For 7 hydrogen interstitials, PBEsol calculations in CP2K 2026.2 yield the maximum atomic spin moment and maximum gap near the Fermi level shown in the table.

<table>
<tr><th>crystal</th><th>crystal structure</th><th>defect</th><th>max. spin moment of an atom (μB)</th><th>max. gap near the Fermi level (eV)</th></tr>
<tr><td>RbLiSe</td><td>P4/nmm</td><td>H interstitial, cell of 25 atoms</td><td>0.56</td><td>1.87</td></tr>
<tr><td>K3NaS2O8</td><td>P-3m1</td><td>H interstitial, cell of 29 atoms</td><td>0.39</td><td>1.93</td></tr>
<tr><td>SiO2</td><td>P1</td><td>H interstitial, cell of 25 atoms</td><td>0.97</td><td>4.97</td></tr>
<tr><td>VCu3Se4</td><td>P-43m</td><td>H interstitial, cell of 33 atoms</td><td>0.90</td><td>0.61</td></tr>
<tr><td>ZnS</td><td>I-4m2</td><td>H interstitial, −1% biaxial strain in the (001) plane, cell of 33 atoms</td><td>0.32</td><td>1.66</td></tr>
<tr><td>TiO2</td><td>Pnma</td><td>H interstitial, cell of 25 atoms</td><td>0.93</td><td>2.90</td></tr>
<tr><td>MgF2</td><td>P4_2/mnm</td><td>H interstitial, cell of 25 atoms</td><td>0.95</td><td>3.11</td></tr>
</table>

The maximum atomic spin moment ranges from 0.32 μB for the H interstitial in ZnS up to 0.97 μB for the H interstitial in SiO2. A larger maximum atomic spin moment usually goes with a larger maximum gap near the Fermi level in this set. The H interstitial in VCu3Se4 and the H interstitial in K3NaS2O8 go the other way. The H interstitial in VCu3Se4 has the larger maximum atomic spin moment, 0.90 μB against 0.39 μB, and still its maximum gap near the Fermi level is smaller, 0.61 eV against 1.93 eV.